Calculated values of the density and mean nearest-neighbour distance are reported for 8 crystals that contain nitrogen. GPAW 26.7.0 was used throughout, with PBEsol as the method. The mean atomic mass in the table is not a result of the calculations but follows directly from the chemical formula.

\begin{tabular}{lrrr}
\hline
crystal & density (g/cm³) & mean atomic mass (u) & mean nearest-neighbour distance (Å) \\
\hline
AlB2N3 (I-4m2) & 3.44 & 15.10 & 1.6453 \\
Nb3MoN4 (Pm-3m) & 8.68 & 53.84 & 2.1758 \\
Ti4CN3 (I4/mmm) & 5.38 & 30.69 & 2.1011 \\
YSc2N3 (P4/mmm) & 4.99 & 36.81 & 2.2460 \\
HfRuN2 (P4/mmm) & 12.02 & 76.89 & 2.1960 \\
BeSiN2 (I-42d) & 3.21 & 16.28 & 1.7573 \\
MgGeN2 (I-42d) & 4.38 & 31.24 & 1.9320 \\
Y2Sc3N5 (C2/m) & 5.13 & 38.27 & 2.2625 \\
\hline
\end{tabular}

A tendency for the density to be higher in crystals whose mean atomic mass is higher can be seen in the table. Contrary to this tendency, YSc2N3 has a higher mean atomic mass than Ti4CN3 (36.81 u against 30.69 u), while its density is lower (4.99 g/cm³ against 5.38 g/cm³). Since the density is the mean atomic mass divided by the volume per atom, the heavier atoms of YSc2N3 are compensated by the room they occupy. With a volume per atom of 12.3 Å³ against 9.5 Å³ for Ti4CN3, YSc2N3 is therefore the less dense of the two. Among the crystals considered, HfRuN2 has the highest density, at 12.02 g/cm³, while the lowest density, 3.21 g/cm³, is obtained for BeSiN2.